### Table of change in volume per atom and distance to the site's neighbours: cadmium-doped crystals

Calculated with PBEsol in VASP, the change in volume per atom and distance to the site's neighbours of 9 cadmium-doped crystals are collected in the table below.

```
crystal      crystal structure                      defect  change in volume (%)  mean distance to neighbours (Å)
AlGa2In2As5                R3m  Cd-doped, cell of 30 atoms                 -0.67                           2.5672
CaNiH3        cubic perovskite  Cd-doped, cell of 35 atoms                 -1.36                           2.5421
Ga2InP3                   P3m1  Cd-doped, cell of 24 atoms                  1.40                           2.5091
YSc5N6                   P-3m1  Cd-doped, cell of 36 atoms                  1.05                           2.4010
Sc4InN5                 I4/mmm  Cd-doped, cell of 50 atoms                  0.20                           2.3544
NaNO3                     R-3c  Cd-doped, cell of 40 atoms                 -0.36                           2.3405
YAl2GaN4                 P-42m  Cd-doped, cell of 32 atoms                  2.27                           2.2543
MgZnAl4O8                F-43m  Cd-doped, cell of 28 atoms                  4.27                           2.1809
AlGaB2N4                   R3m  Cd-doped, cell of 32 atoms                  1.92                           2.0755
```

As the distance to the site's neighbours increases, the change in volume per atom mostly decreases. Compare Cd-doped Ga2InP3 with Cd-doped NaNO3: the distance to the site's neighbours is 2.5091 Å against 2.3405 Å, while the change in volume per atom is 1.40 % against -0.36 %, so Cd-doped Ga2InP3 has the larger change in volume per atom despite the larger distance to the site's neighbours. The distance to the site's neighbours ranges from 2.0755 Å for Cd-doped AlGaB2N4 to 2.5672 Å for Cd-doped AlGa2In2As5.